So far, 12 crystals that contain zirconium have been calculated with PBEsol in Quantum ESPRESSO, and their formation energies are listed in the table. The column of mean atomic masses follows from each formula and needs no calculation.

```
crystal                formation energy (eV/atom)  mean atomic mass (u)
ZrTi3N4 (Imma)                            -1.9027                 36.36
ZrTi2N3 (P2/m)                            -1.9021                 38.16
Zr2HfTaO8 (I-42m)                         -3.2524                 55.82
Zr3Ge4Sn2C (Imm2)                          0.3099                 81.36
ZrWN2O2 (Pc)                              -1.8215                 55.85
ZrMo2 (cubic Laves)                       -0.1309                 94.37
ZrHf2WN4 (P3m1)                           -1.4398                 86.01
BaZrPb2Se7 (Imma)                         -0.7052                108.70
ZrHfSO (P-6m2)                            -1.9859                 79.44
ZrHf2CN2 (C2)                             -1.6869                 81.37
Zr8C3N5 (C2/m)                            -1.6249                 52.24
ZrCoBi (half-Heusler)                     -0.4850                119.71
```

Where the mean atomic mass is higher, the formation energy is usually higher too. The trend does not hold for BaZrPb2Se7 and Zr3Ge4Sn2C. Although BaZrPb2Se7 has the higher mean atomic mass (108.70 u against 81.36 u), its formation energy is lower: -0.7052 eV/atom against 0.3099 eV/atom.